### Calculated maximum gap near the Fermi level and maximum atomic spin moment of point defects in crystals that contain silicon

The maximum gap near the Fermi level and maximum atomic spin moment were calculated for 8 point defects in crystals that contain silicon. The method is B3LYP. The program is VASP. The geometries used here were relaxed with another method, PBEsol.

```
crystal,crystal structure,defect,max. gap near the Fermi level (eV),max. spin moment of an atom (μB)
Li4Mg2SiSn,Cmm2,"Si vacancy, cell of 31 atoms",0.398,0.000
TiSiC2,P3m1,"N-doped, −1.5% biaxial strain in the (0001) plane, cell of 32 atoms",1.335,0.128
ZrSiC2,P6_3mc,"12.5% Sc, +1% biaxial strain in the (0001) plane",1.464,0.098
AlCuSi2O6,C2/c,"Hg-doped, cell of 40 atoms",2.390,0.418
Si2GeN4,Pm,"Ge vacancy (site 1 of 2), cell of 27 atoms",2.819,0.794
SiGeO4,P-42_1m,"Ge vacancy, cell of 23 atoms",3.062,0.515
Li2TiSiO5,P4/nmm,"Li-on-Ti antisite, cell of 36 atoms",3.876,1.229
SiO2,I4_1/amd,"Ag-doped, cell of 30 atoms",4.599,0.384
```

The maximum gap near the Fermi level and the maximum atomic spin moment tend to rise together. A larger maximum gap near the Fermi level mostly goes with a larger maximum atomic spin moment. The tendency does not hold for Ag-doped SiO2 and the Ge vacancy in Si2GeN4. The maximum gap near the Fermi level of Ag-doped SiO2 is larger (4.599 eV, against 2.819 eV for the Ge vacancy in Si2GeN4). Its maximum atomic spin moment is smaller (0.384 μB, against 0.794 μB).